The following table holds 6 crystals of space group P2_1 together with their lattice parameter a, lattice parameter b and density, all calculated by me with SCAN in VASP.

```
crystal,a (Å),b (Å),density (g/cm³)
Al2NiPt,4.6959,4.73,9.78
LuTaO4,5.0985,5.15,10.09
LuNbO4,5.1296,5.14,7.92
SiGe5,5.9094,5.89,5.30
Ge5Pb,6.0792,6.16,6.79
GeSn,6.3389,6.39,6.16
```

Crystals with a larger lattice parameter a mostly have a larger lattice parameter b as well. I note an exception in LuNbO4 and LuTaO4: LuNbO4 has the larger lattice parameter a (5.1296 Å, against 5.0985 Å for LuTaO4), while its lattice parameter b of 5.14 Å is smaller than the 5.15 Å of LuTaO4.